### Calculated values of minimum optical phonon frequency and Poisson's ratio, crystals of space group R3m that contain tellurium

The following 14 crystals of space group R3m that contain tellurium were calculated with PET-MAD-S 1.6 in UPET. The table gives their minimum optical phonon frequency and Poisson's ratio.

```
crystal,min. optical phonon at Γ (cm⁻¹),Poisson's ratio
Mg5Te4S,26.4,0.337
Mg4HgTe5,18.2,0.354
Mg3PbTe2Se2,44.3,0.253
HgZnTe2,31.5,0.319
MgZn3HgTe5,21.9,0.305
Pt4Te3SeS4,71.4,0.309
GeSnTeSe,51.8,0.225
MgZnTe2,43.3,0.310
Zn4CdTeSe4,27.1,0.304
Tl3SbTe3,19.7,0.353
ZnHgTeS,32.5,0.330
Zn5TeS4,40.1,0.295
Mg5Te3Se2,28.6,0.332
Cd4HgTe5,11.0,0.391
```

There is an inverse tendency: where the minimum optical phonon frequency is higher, the Poisson's ratio is usually lower. The tendency does not hold for ZnHgTeS and MgZn3HgTe5. Although ZnHgTeS has a higher minimum optical phonon frequency (32.5 cm⁻¹ against 21.9 cm⁻¹), its Poisson's ratio is higher (0.330 against 0.305). Calculations of this kind do not show whether all of these crystals can be made. Some of them exist only on paper.